This entry covers 9 films that contain zinc. Their ionisation energy, minimum direct gap and electron affinity come from LAK calculations run in VASP 6.6.1. The structures used here come from an earlier relaxation with PBE.

<table>
<tr><th>crystal</th><th>crystal structure</th><th>film</th><th>ionisation energy (eV)</th><th>minimum direct gap (eV)</th><th>electron affinity (eV)</th></tr>
<tr><td>K4ZnP2(11-20)</td><td>R-3m</td><td>8.5 Å</td><td>2.906</td><td>0.52</td><td>2.390</td></tr>
<tr><td>MgZnSe2(11-20)</td><td>R3m</td><td>8.3 Å</td><td>6.376</td><td>2.98</td><td>3.397</td></tr>
<tr><td>ZnSb(100)</td><td>Pbca</td><td>9.4 Å</td><td>4.955</td><td>1.24</td><td>3.831</td></tr>
<tr><td>Zn3Cd2TeSe4(100)</td><td>Imm2</td><td>8.5 Å</td><td>5.821</td><td>1.99</td><td>3.832</td></tr>
<tr><td>CdZnS2(11-20)</td><td>R3m</td><td>8.0 Å</td><td>6.450</td><td>2.62</td><td>3.835</td></tr>
<tr><td>Mg2ZnCdO4(11-20)</td><td>R3m</td><td>7.8 Å</td><td>6.115</td><td>1.72</td><td>4.434</td></tr>
<tr><td>ZnWO4(001)</td><td>P2/c</td><td>10.0 Å</td><td>8.146</td><td>3.87</td><td>4.499</td></tr>
<tr><td>ZnSnO3(100)</td><td>C2/m</td><td>18.9 Å</td><td>6.372</td><td>1.25</td><td>5.196</td></tr>
<tr><td>ZnSn2O5(001)</td><td>Cmcm</td><td>15.6 Å</td><td>6.801</td><td>1.28</td><td>5.617</td></tr>
</table>

The ionisation energy mostly rises along with the minimum direct gap. It does not hold for MgZnSe2(11-20) and ZnSn2O5(001). Here the crystal with the larger minimum direct gap, MgZnSe2(11-20) (2.98 eV against 1.28 eV), is also the one whose ionisation energy is lower (6.376 eV against 6.801 eV). Averaged over the 4 crystals that contain oxygen, the ionisation energy is 6.859 eV. For the rest it is 5.302 eV. The ionisation energy ranges from 2.906 eV for K4ZnP2(11-20) up to 8.146 eV for ZnWO4(001).